**Crystals of space group Cmcm and their calculated density, volume per atom and band gap**

The density, volume per atom and band gap of 6 crystals of space group Cmcm were calculated with PBE, using the unnamed code, and are collected in the table. Mean atomic masses were determined from the formulas and are not computed results.

| crystal | density (g/cm³) | volume per atom (Å³) | mean atomic mass (u) | band gap (eV) |
|---|---|---|---|---|
| Ca | 1.569 | 42.42 | 40.08 | 0.0 |
| SrMo | 5.089 | 29.95 | 91.78 | 0.0 |
| SnTe | 6.145 | 33.28 | 123.16 | 0.0 |
| PbS | 7.218 | 27.52 | 119.63 | 1.3 |
| PbTe | 7.751 | 35.87 | 167.40 | 0.9 |
| PbSe | 7.870 | 30.19 | 143.09 | 1.1 |

In most cases, the band gap is larger where the density is higher. PbTe and PbS run counter to this trend. The density is 7.751 g/cm³ for PbTe and 7.218 g/cm³ for PbS, whereas the band gap is 0.9 eV and 1.3 eV, so that the band gap of PbTe is smaller despite its higher density.

Band gaps from PBE are as a rule smaller than the measured values.